### Crystals of space group P3m1: minimum direct gaps

For 13 crystals of space group P3m1 we calculated the minimum direct gaps with G0W0@PBE, using ABINIT. The results are collected in the table below. All calculations were carried out on structures relaxed beforehand with PBE. The column for mean atomic mass requires no calculation, since it is fixed by the formula of each crystal.

| crystal | mean atomic mass (u) | minimum direct gap (eV) |
|---|---|---|
| Sr3SnSe | 92.11 | 1.0 |
| MgCd2TeSe2 | 89.11 | 1.4 |
| ZnCd2Se3 | 87.85 | 1.1 |
| Al2GaSb2As | 73.69 | 0.7 |
| Li3LaBiP | 66.61 | 1.3 |
| ScBiO3 | 60.39 | 1.7 |
| Mg3TeSeS | 51.92 | 2.6 |
| Na2CuBr2Cl | 50.80 | 2.7 |
| MgZnCdO3 | 41.68 | 1.2 |
| YScN2 | 40.47 | 2.9 |
| YScO3 | 36.37 | 5.8 |
| ScGaN2 | 35.67 | 2.9 |
| MgZnO2 | 30.42 | 3.3 |

Values of the minimum direct gap range from 0.7 eV for Al2GaSb2As to 5.8 eV for YScO3. A higher mean atomic mass is, on the whole, accompanied by a smaller minimum direct gap. This tendency is not without exceptions. ScBiO3 has a higher mean atomic mass than MgZnCdO3 (60.39 u against 41.68 u), yet its minimum direct gap is larger (1.7 eV against 1.2 eV). The 4 crystals that contain scandium have a mean minimum direct gap of 3.3 eV, compared with 1.7 eV for the remainder.